Listed here are 13 crystals that contain palladium with their density of states near the Fermi level and Fermi velocity. The values come from calculations with LDA, run in FLEUR. Structural relaxation preceded these calculations and was done with PBEsol. Only the formula is needed for the mean atomic mass, which is therefore not a result of the calculations.

```
crystal,structure,DOS within 0.2 eV of the Fermi level (states/eV per atom),mean atomic mass (u),mean Fermi velocity (×10⁵ m/s)
Au3Pd,P-6m2,0.4,174.3,8.152
PdPt3,Cmmm,1.8,172.9,3.312
PdPt,CsCl type,1.1,150.8,5.158
PdRu,P4/mmm,1.5,103.7,4.118
AlPd3,Cu3Au type,0.8,86.6,3.526
Cu2AgPd,P4/mmm,0.3,85.3,8.277
MgPdSb,half-Heusler,0.4,84.2,8.138
NiPd,CsCl type,1.7,82.6,2.943
LiPd2Ge,Heusler,0.4,73.1,7.114
Fe2CoPd,P4/mmm,0.9,69.3,3.016
Fe3Pd,Cu3Au type,1.5,68.5,2.673
CoPdSeO,R3m,0.7,65.1,2.009
Li2GaPd,F-43m,0.4,47.5,8.583
```

Crystals with a higher Fermi velocity tend to have a lower density of states near the Fermi level. Against the trend, PdRu combines a higher Fermi velocity than CoPdSeO (4.118 ×10⁵ m/s versus 2.009 ×10⁵ m/s) with a higher density of states near the Fermi level (1.5 states/eV per atom versus 0.7 states/eV per atom). Of the crystals listed, PdPt3 has the highest density of states near the Fermi level, 1.8 states/eV per atom, and Cu2AgPd the lowest, 0.3 states/eV per atom.